Crystals of space group P2_13: calculated lattice parameter a and density

The lattice parameter a and density in this table belong to 6 crystals of space group P2_13 and result from calculations with rev-vdW-DF2 in VASP 6.6.1. Unlike the other columns, the mean atomic mass comes from the chemical formula, not from a calculation.

\begin{tabular}{lrrr}
\hline
crystal & a (Å) & mean atomic mass (u) & density (g/cm³) \\
\hline
CO & 5.523 & 14 & 1.10 \\
MnSi & 4.504 & 42 & 6.04 \\
MnGe & 4.740 & 64 & 7.96 \\
MnSn & 5.125 & 87 & 8.57 \\
CoGe & 4.626 & 66 & 8.83 \\
MnPb & 5.432 & 131 & 10.86 \\
\hline
\end{tabular}

The mean atomic mass and the lattice parameter a show no clear relation in this table.